The mean nearest-neighbour distance, minimum direct gap and ionisation energy shown here for 10 films with (100) faces were not measured but calculated, with r2SCAN as implemented in VASP 6.6.1.

| crystal | crystal structure | film | mean nearest-neighbour distance (Å) | minimum direct gap (eV) | ionisation energy (eV) |
|---|---|---|---|---|---|
| AlInAsP(100) | Pmn2_1 | 6.1 Å | 2.408 | 0.98 | 5.63 |
| ZnSn2O3(100) | C2/m | 4.4 Å | 2.015 | 1.03 | 4.75 |
| InTlTe2(100) | I4/mcm | 12.6 Å | 3.011 | 1.21 | 5.60 |
| CsAuO(100) | Cmcm | 8.7 Å | 2.336 | 1.43 | 2.99 |
| SrAgSF(100) | P4/nmm | 4.0 Å | 2.458 | 1.59 | 4.76 |
| Sn4PbSe5(100) | I4/mmm | 4.2 Å | 2.771 | 1.59 | 4.91 |
| TiSiO4(100) | C2/m | 8.9 Å | 1.783 | 2.04 | 6.02 |
| MgSb2O6(100) | P4_2/mnm | 7.1 Å | 1.947 | 2.34 | 8.56 |
| SnO2(100) | rutile | 4.8 Å | 2.010 | 2.46 | 8.39 |
| BaClF(100) | P4/nmm | 10.9 Å | 2.770 | 5.66 | 6.32 |

On the whole, the ionisation energy increased with the minimum direct gap, so that crystals with a larger minimum direct gap mostly had a higher ionisation energy. This did not hold for CsAuO(100) and AlInAsP(100). The minimum direct gap of CsAuO(100), 1.43 eV, exceeded that of AlInAsP(100), 0.98 eV, but the ionisation energy of CsAuO(100) was lower, at 2.99 eV against 5.63 eV. Among these crystals, CsAuO(100) had the lowest ionisation energy (2.99 eV) and MgSb2O6(100) the highest (8.56 eV).